In this section we turn to 7 crystals that contain oxygen, whose band gaps were calculated with PBE+D2 using ABINIT 10.8.3 and are set out in the table below. The crystal structures were relaxed beforehand, with rev-vdW-DF2. The mean atomic mass comes straight from the formula. It is not an output of the calculations.

| crystal | structure | band gap (eV) | mean atomic mass (u) |
|---|---|---|---|
| LiPO3 | R3m | 3.175 | 17.2 |
| NaPO3 | R3m | 2.817 | 20.4 |
| MoO3 | Pnma | 1.765 | 36.0 |
| AgPO3 | R3m | 1.273 | 37.4 |
| InPO3 | R3m | 0.919 | 38.8 |
| Zn2GeO3 | P3m1 | 0.704 | 41.9 |
| ZnSnO2 | P4mm | 1.514 | 54.0 |

Start with the extremes. LiPO3 has the largest band gap in the table, at 3.175 eV. Zn2GeO3 has the smallest, at 0.704 eV. The mean atomic mass and the band gap tend to move in opposite directions in this table. A crystal with a higher mean atomic mass will most often have a smaller band gap. A few may break the pattern. Here is a case that breaks the rule. ZnSnO2 has a mean atomic mass of 54.0 u, InPO3 one of 38.8 u. So the mean atomic mass is higher for ZnSnO2. Its band gap is 1.514 eV, though, and that is larger than 0.919 eV for InPO3.